For 10 point defects in crystals that contain molybdenum, the defect formation energy and gap between filled and empty levels were calculated with r2SCAN+rVV10 in the unnamed code. The values are collected in the following table.

```json
[
  {"crystal": "Mo4Se7S", "crystal structure": "P3m1", "defect": "H interstitial, cell of 37 atoms", "defect formation energy (eV)": 1.227, "gap between filled and empty levels (eV)": 0.00},
  {"crystal": "Mo2Te3Se", "crystal structure": "P3m1", "defect": "Se-on-Mo antisite (next to 3 Se and 3 Te), cell of 24 atoms", "defect formation energy (eV)": 4.792, "gap between filled and empty levels (eV)": 0.02},
  {"crystal": "Mo4Te5S3", "crystal structure": "Cm", "defect": "Te interstitial, cell of 25 atoms", "defect formation energy (eV)": 2.712, "gap between filled and empty levels (eV)": 0.18},
  {"crystal": "Mo4Te3Se3S2", "crystal structure": "P3m1", "defect": "Te vacancy (site 1 of 3), cell of 35 atoms", "defect formation energy (eV)": 2.013, "gap between filled and empty levels (eV)": 0.00},
  {"crystal": "WMoSe4", "crystal structure": "P-6m2", "defect": "F interstitial, cell of 25 atoms", "defect formation energy (eV)": -0.049, "gap between filled and empty levels (eV)": 0.00},
  {"crystal": "W2Mo2TeSe7", "crystal structure": "Cm", "defect": "F interstitial, cell of 25 atoms", "defect formation energy (eV)": -0.497, "gap between filled and empty levels (eV)": 0.00},
  {"crystal": "Mo2SBr2", "crystal structure": "Cmcm", "defect": "Mo interstitial, cell of 31 atoms", "defect formation energy (eV)": 3.547, "gap between filled and empty levels (eV)": 0.65},
  {"crystal": "MoO3", "crystal structure": "P2_1/m", "defect": "O vacancy (site 2 of 3), cell of 31 atoms", "defect formation energy (eV)": 4.843, "gap between filled and empty levels (eV)": 0.14},
  {"crystal": "WMo3Te5S3", "crystal structure": "Cm", "defect": "Mo vacancy (site 3 of 3), cell of 23 atoms", "defect formation energy (eV)": 4.788, "gap between filled and empty levels (eV)": 0.24},
  {"crystal": "Mo2TeS3", "crystal structure": "P3m1", "defect": "Mo-on-Te antisite, cell of 24 atoms", "defect formation energy (eV)": 3.512, "gap between filled and empty levels (eV)": 0.00}
]
```

The gap between filled and empty levels and the defect formation energy tend to rise together: where the gap between filled and empty levels is larger, the defect formation energy is mostly higher too. The Mo interstitial in Mo2SBr2 and the O vacancy in MoO3 run against this tendency. The Mo interstitial in Mo2SBr2 has the larger gap between filled and empty levels of the two (0.65 eV and 0.14 eV), while its defect formation energy is lower (3.547 eV and 4.843 eV).

Each defect is neutral. Its energy is taken for atoms exchanged with the pure elements.